The table below lists the Poisson's ratio, Young's modulus and band gap of 7 crystals that contain phosphorus, all of which were calculated with PBE in the unnamed code.

```
crystal,structure,Poisson's ratio,Young's modulus (GPa),band gap (eV)
CaCdPF,P4/nmm,0.33,59.0,1.14
AlGa2B3P6,Cm,0.21,181.6,0.54
Mo2P3F3,Cmmm,0.31,105.9,0.00
In3As2P,I-4m2,0.28,68.5,0.00
ZnSnPF,P4/mmm,0.32,49.8,0.00
GaIn3As2P2,R3m,0.27,77.8,0.00
OsBiP,Pmn2_1,0.24,203.7,0.00
```

The Poisson's ratio ranges from 0.21 for AlGa2B3P6 up to 0.33 for CaCdPF. Looking across the table, the Young's modulus and the Poisson's ratio mostly move in opposite directions, so that a higher Young's modulus usually comes with a lower Poisson's ratio. Against this trend, CaCdPF combines a higher Young's modulus than ZnSnPF (59.0 GPa versus 49.8 GPa) with a Poisson's ratio that is higher (0.33 versus 0.32). If we group together the 3 crystals that contain fluorine, their mean Poisson's ratio comes to 0.32, while the other crystals average 0.25.